# Computed density of states near the Fermi level and mean nearest-neighbour distance for films that contain carbon

For 14 films that contain carbon, we calculated the density of states near the Fermi level and mean nearest-neighbour distance with PBEsol, using the unnamed plane-wave code, and the results are collected in the table below.

| crystal | crystal structure | film | DOS within 0.2 eV of the Fermi level (states/eV per atom) | mean nearest-neighbour distance (Å) |
|---|---|---|---|---|
| SiGe6C(11-20) | P3m1 | 7.6 Å | 0.170 | 2.2334 |
| Hf2TiC3(110) | I4/mmm | 9.1 Å | 0.172 | 2.1882 |
| TiC(001) | rock salt | 4.3 Å | 0.213 | 2.0856 |
| Hf2Ta3C5(010) | Immm | 9.0 Å | 0.215 | 2.1661 |
| Th3B2C3(110) | P2/m | 5.2 Å | 0.330 | 1.9703 |
| La2SiC3(001) | – | 13 Å, Si at the surface | 0.376 | 1.8768 |
| WSiC2(11-20) | R3m | 9.3 Å | 0.401 | 1.8942 |
| NbWCN(11-20) | P3m1 | 8.7 Å | 0.507 | 2.1114 |
| TiWPC(11-20) | R3m | 4.7 Å | 0.555 | 2.1795 |
| ZrWC2(11-20) | P-6m2 | 9.1 Å | 0.616 | 2.1252 |
| Ti2CN(10-10) | R-3m | 5.2 Å | 0.641 | 1.9441 |
| ZrHf2C3(10-10) | P-3m1 | 5.7 Å | 0.665 | 2.1264 |
| Nb2SbC(11-20) | P6_3/mmc | 5.0 Å | 0.693 | 2.2921 |
| ThFe2SiC(100) | Cmcm | 7.7 Å | 0.848 | 2.0483 |

Sorting the crystals by mean nearest-neighbour distance brings no visible order to their density of states near the Fermi level. Hf2Ta3C5(010) and TiWPC(11-20) have nearly the same mean nearest-neighbour distance (2.1661 Å and 2.1795 Å), but their density of states near the Fermi level differs clearly, at 0.215 states/eV per atom and 0.555 states/eV per atom.